# Crystals of space group R3 compared by mean nearest-neighbour distance and elastic constant C13

The table below lists the mean nearest-neighbour distance and elastic constant C13 of 7 crystals of space group R3, as calculated with MACE-MPA-0 in MACE.

```json
[
  {"crystal": "Cu4SiGeSn2O12", "mean nearest-neighbour distance (Å)": 1.9321, "C13 (GPa)": 130},
  {"crystal": "Cu2SiGeO6", "mean nearest-neighbour distance (Å)": 1.8639, "C13 (GPa)": 109},
  {"crystal": "Ni4SiGe3", "mean nearest-neighbour distance (Å)": 2.4076, "C13 (GPa)": 109},
  {"crystal": "ScAlGaBiO6", "mean nearest-neighbour distance (Å)": 1.9977, "C13 (GPa)": 70},
  {"crystal": "Na2ZrMoO6", "mean nearest-neighbour distance (Å)": 2.0523, "C13 (GPa)": 64},
  {"crystal": "LiHf2BiO6", "mean nearest-neighbour distance (Å)": 2.0968, "C13 (GPa)": 44},
  {"crystal": "Mg2TiGeSe6", "mean nearest-neighbour distance (Å)": 2.5206, "C13 (GPa)": 31}
]
```

- Of the crystals listed, Mg2TiGeSe6 has the largest mean nearest-neighbour distance, at 2.5206 Å, and Cu2SiGeO6 the smallest mean nearest-neighbour distance, at 1.8639 Å.
- Crystals with a larger mean nearest-neighbour distance tend, on the whole, to have a lower elastic constant C13.
- Ni4SiGe3 departs from this tendency. Its mean nearest-neighbour distance is larger than that of Na2ZrMoO6 (2.4076 Å against 2.0523 Å), yet its elastic constant C13 is higher (109 GPa against 64 GPa).